For each of 8 crystals of two elements, the workflow calculated the longitudinal speed of sound and volume per atom with PBE+SOC, using the unnamed plane-wave code. The results are collected in the following table.

| crystal | structure | longitudinal speed of sound (km/s) | volume per atom (Å³) |
|---|---|---|---|
| NbC | rock salt | 8.6 | 11.275 |
| HfN | rock salt | 5.9 | 11.743 |
| BaCa3 | Fm-3m | 3.3 | 46.260 |
| ScN | rock salt | 9.8 | 11.477 |
| CdSe | wurtzite | 3.5 | 29.735 |
| HfC | rock salt | 6.2 | 12.542 |
| NbN | rock salt | 7.5 | 10.805 |
| TiC | rock salt | 10.0 | 10.166 |

Among all entries, TiC shows the highest longitudinal speed of sound and BaCa3 the lowest longitudinal speed of sound, with values of 10.0 km/s and 3.3 km/s respectively. The two properties tend to move in opposite directions: where the longitudinal speed of sound is higher, the volume per atom is usually smaller. Not every pair fits the tendency. The longitudinal speed of sound of ScN (9.8 km/s) is higher than that of NbN (7.5 km/s), but the volume per atom of ScN, 11.477 Å³, is larger than the 10.805 Å³ found for NbN. For the 3 entries that contain carbon, the longitudinal speed of sound averages 8.3 km/s, compared with 6.0 km/s for all other entries.